Crystals of space group Pm that contain nitrogen and their calculated band gaps

For this numerical experiment the band gaps of 13 crystals of space group Pm that contain nitrogen were calculated with HSE06, using VASP, and the results are collected in the following table. As a preliminary step, the crystal structures had been relaxed with r2SCAN, and these structures were then used unchanged. Unlike the other columns, the mean atomic mass was not calculated but derived from the formula of each crystal.

```
crystal      band gap (eV)  mean atomic mass (u)
TaNbN2                 0.0                 75.47
HfTiMo2N2              0.0                 74.38
AlIn7Sb2N6             0.0                 72.39
ZrHfTiRuN4             0.0                 59.33
Sc3In2As3N8            1.4                 43.83
ScIn3N4                1.7                 55.68
YGaIn2N4               1.7                 55.54
AlGa4In3N8             1.9                 47.65
SiC3N4                 2.6                 15.02
Si3Sn3N8               2.9                 39.46
ScGa3N4                3.5                 38.77
ScAl3N4                4.9                 22.74
Si5GeN8                5.7                 23.22
```

On the whole, the band gap is smaller where the mean atomic mass is higher, even if not every pair of crystals follows this pattern. One pair that departs from this trend is ScGa3N4 and SiC3N4. Although the mean atomic mass of ScGa3N4 is higher (38.77 u compared with 15.02 u), its band gap of 3.5 eV is larger than the 2.6 eV found for SiC3N4.